# Worked example: substitution energy, distance to the site's neighbours and change in volume per atom of point defects in crystals that contain niobium

This table gives calculated values of substitution energy, distance to the site's neighbours and change in volume per atom for 16 point defects in crystals that contain niobium. The calculations were done with r2SCAN in the unnamed code.

<table>
<tr><th>crystal</th><th>crystal structure</th><th>defect</th><th>substitution energy (eV)</th><th>mean distance to neighbours (Å)</th><th>change in volume (%)</th></tr>
<tr><td>Nb</td><td>bcc</td><td>Al-doped, cell of 32 atoms</td><td>-0.9</td><td>2.860</td><td>-0.590</td></tr>
<tr><td>Hf5NbC6</td><td>P-3m1</td><td>Ta-doped, cell of 48 atoms</td><td>-0.2</td><td>2.258</td><td>-0.064</td></tr>
<tr><td>Hf2Ti2NbN5</td><td>R3m</td><td>Ta-doped, cell of 40 atoms</td><td>0.1</td><td>2.196</td><td>0.027</td></tr>
<tr><td>NbIr</td><td>P4/mmm</td><td>V-doped, cell of 32 atoms</td><td>0.1</td><td>2.755</td><td>-0.735</td></tr>
<tr><td>NbP</td><td>I4_1md</td><td>Ta-doped, cell of 36 atoms</td><td>0.2</td><td>2.539</td><td>-0.077</td></tr>
<tr><td>ZrNb3C4</td><td>R-3m</td><td>Ti-doped, cell of 32 atoms</td><td>0.2</td><td>2.249</td><td>-1.334</td></tr>
<tr><td>TaNbC2</td><td>P-6m2</td><td>V-doped, cell of 36 atoms</td><td>0.4</td><td>2.109</td><td>-0.966</td></tr>
<tr><td>Nb3S4</td><td>P6_3/m</td><td>V-doped, cell of 28 atoms</td><td>0.5</td><td>2.556</td><td>-1.078</td></tr>
<tr><td>TiNbAl2Ru4</td><td>R-3m</td><td>Mo-doped, cell of 32 atoms</td><td>0.7</td><td>2.614</td><td>-0.433</td></tr>
<tr><td>TiNb3N4</td><td>Imm2</td><td>V-doped, cell of 32 atoms</td><td>0.7</td><td>2.175</td><td>-0.614</td></tr>
<tr><td>TiNbS4</td><td>Cmmm</td><td>N-doped, cell of 24 atoms</td><td>0.8</td><td>1.996</td><td>-1.673</td></tr>
<tr><td>Ba2Nb5O9</td><td>P4/mmm</td><td>Ca-doped, cell of 32 atoms</td><td>0.9</td><td>2.891</td><td>-1.135</td></tr>
<tr><td>Nb2AsP</td><td>Imm2</td><td>Si-doped, cell of 36 atoms</td><td>1.0</td><td>2.599</td><td>-0.213</td></tr>
<tr><td>NbMo2CN2</td><td>P3m1</td><td>P-doped, cell of 24 atoms</td><td>1.2</td><td>2.330</td><td>3.473</td></tr>
<tr><td>Nb2AlC</td><td>P6_3/mmc</td><td>Pb-doped, cell of 32 atoms</td><td>1.2</td><td>3.030</td><td>1.517</td></tr>
<tr><td>Nb2C</td><td>CdI2 type</td><td>P-doped, −1% biaxial strain in the (0001) plane, cell of 27 atoms</td><td>1.7</td><td>2.312</td><td>1.171</td></tr>
</table>

Of the crystals in the table, Pb-doped Nb2AlC has the largest distance to the site's neighbours, at 3.030 Å, and N-doped TiNbS4 has the smallest, at 1.996 Å. There is no clear link between the distance to the site's neighbours and the change in volume per atom among these crystals.

The defect energies are for neutral defects, with atoms exchanged with the pure elements.